Calculated distance to the site's neighbours and density of states near the Fermi level, point defects in crystals that contain tellurium

Calculations with r2SCAN in the unnamed plane-wave code gave the distance to the site's neighbours and density of states near the Fermi level of 13 point defects in crystals that contain tellurium, which are listed in the table.

| crystal | crystal structure | defect | mean distance to neighbours (Å) | DOS within 0.4 eV of the Fermi level (states/eV per atom) |
|---|---|---|---|---|
| CsTe2O6 | R-3m | As-doped, cell of 36 atoms | 1.879 | 0.07 |
| ReMoTe2S2 | Imm2 | Nb-doped, cell of 24 atoms | 2.380 | 0.43 |
| Ge2Te3 | – | 25% Al, sheet | 2.566 | 0.43 |
| PdTe2 | CdI2 type | Pt-doped, cell of 27 atoms | 2.699 | 0.43 |
| PtTe2 | CdI2 type | Cl-doped, cell of 27 atoms | 2.772 | 0.38 |
| Re3MoTe4S4 | R3m | Bi-doped, cell of 48 atoms | 2.777 | 0.28 |
| GaIn3GeTe5 | Imm2 | As-doped, cell of 30 atoms | 2.785 | 0.37 |
| CrTe | NiAs type | 5.56% Br | 2.942 | 0.41 |
| HfPtTe2Se2 | – | Zr-doped, sheet, cell of 36 atoms | 2.955 | 0.17 |
| ScInTe2 | R3m | Bi-doped, cell of 28 atoms | 3.032 | 0.14 |
| Ta5Te2 | – | Nb-doped, sheet, cell of 28 atoms | 3.080 | 0.64 |
| LaTe | rock salt | Sc-doped, cell of 32 atoms | 3.083 | 0.71 |
| GeSn2Te4 | P-1 | Bi-doped, cell of 35 atoms | 3.138 | 0.36 |

Of all entries, Sc-doped LaTe had the highest density of states near the Fermi level, at 0.71 states/eV per atom, and As-doped CsTe2O6 the lowest, at 0.07 states/eV per atom. The density of states near the Fermi level and the distance to the site's neighbours showed no clear relation in this table.